### Table of density and mean nearest-neighbour distance for crystals of two elements

The workflow computed density and mean nearest-neighbour distance for 11 crystals of two elements. It used PBEsol as the method and VASP as the program. The results are collected in the following table. The chemical formula alone gives the mean atomic mass. It is listed for reference, not as a calculated result.

| crystal | structure | mean atomic mass (u) | density (g/cm³) | mean nearest-neighbour distance (Å) |
|---|---|---|---|---|
| CoPt | Imm2 | 127 | 16.3 | 2.5722 |
| PtBi | CsCl type | 202 | 16.1 | 3.0031 |
| PtTe | R-3m | 161 | 11.9 | 2.5973 |
| HfMo2 | cubic Laves | 123 | 11.7 | 2.8004 |
| Ni2Rh | CdI2 type | 73 | 10.4 | 2.4880 |
| Nb2Mo | P-3m1 | 94 | 9.4 | 2.7634 |
| Cu7Rh | P-6m2 | 68 | 8.8 | 2.3525 |
| Nb2N3 | P-3m1 | 46 | 7.4 | 1.8465 |
| ScFe2 | P6_3/mmc | 52 | 6.5 | 2.5434 |
| CrP2 | C2/m | 38 | 5.2 | 2.2868 |
| VO2 | Pbca | 28 | 4.6 | 1.8297 |

The mean nearest-neighbour distance is largest for PtBi (3.0031 Å) and smallest for VO2 (1.8297 Å). In this table, a higher mean atomic mass tends to go with a larger mean nearest-neighbour distance. The tendency has exceptions. CoPt and Nb2Mo are an example of an exception. Although the mean atomic mass of CoPt is higher, at 127 u against 94 u, its mean nearest-neighbour distance is smaller, at 2.5722 Å against 2.7634 Å.